Point defects in crystals that contain oxygen: calculated gap between filled and empty levels and maximum atomic spin moment

Using GPAW 26.7.0 with r2SCAN, I obtained gap between filled and empty levels and maximum atomic spin moment for 9 point defects in crystals that contain oxygen. These are listed in the table. The crystal structures were relaxed beforehand with PBEsol.

```
crystal     crystal structure                            defect  gap between filled and empty levels (eV)  max. spin moment of an atom (μB)
GeO2                 P4_12_12  F interstitial, cell of 25 atoms                                     1.365                              0.43
YAgO2                P6_3/mmc        Cl-doped, cell of 32 atoms                                     0.122                              0.12
Sr2HfSnO6                C2/m        Al-doped, cell of 40 atoms                                     0.000                              0.10
SiO2                       C2                             5% Sb                                     1.440                              0.21
Ba2TiPbO6               Fm-3m                           16.7% N                                     0.000                              0.32
Al2Ga2SiO8               C2/m      Al vacancy, cell of 25 atoms                                     0.000                              0.44
NbPO5                  P4/nmm        Hf-doped, cell of 28 atoms                                     0.000                              0.27
NaCoO2                   R-3m      Co vacancy, cell of 27 atoms                                     0.301                              0.35
TiO2                     Pnma                           12.5% N                                     0.540                              0.30
```

In this table, knowing the maximum atomic spin moment of a crystal tells me little about its gap between filled and empty levels.